The following values of volume per atom and minimum direct gap were computed for 10 crystals of two elements. All calculations were performed with rev-vdW-DF2 in CP2K 2026.2.

```
crystal              volume per atom (Å³)  minimum direct gap (eV)
GeTe (Pnma)                         28.59                     0.65
SnS (P4/nmm)                        26.46                     0.55
SiGe2 (I-4m2)                       22.67                     0.56
KO (P6_3/mmc)                       17.87                     2.17
ZrO2 (I4_1/amd)                     14.43                     4.07
Na2O (antifluorite)                 14.17                     1.93
BAs (zinc blende)                   13.91                     3.31
TiO2 (I4_1/amd)                     11.55                     2.37
CO2 (P6_422)                         8.29                     6.12
SiO2 (rutile)                        8.00                     5.04
```

The largest minimum direct gap in the table is found for CO2, at 6.12 eV, and the smallest minimum direct gap for SnS, at 0.55 eV. On the whole, a larger volume per atom is accompanied by a smaller minimum direct gap, though some exceptions occur.

An exception to this is found in ZrO2 and TiO2. The volume per atom of ZrO2 is larger (14.43 Å³ against 11.55 Å³), yet its minimum direct gap is larger, at 4.07 eV compared with 2.37 eV. If the crystals that contain oxygen are taken separately, 6 in number, their mean minimum direct gap is found to be 3.62 eV, compared with 1.27 eV for the remainder.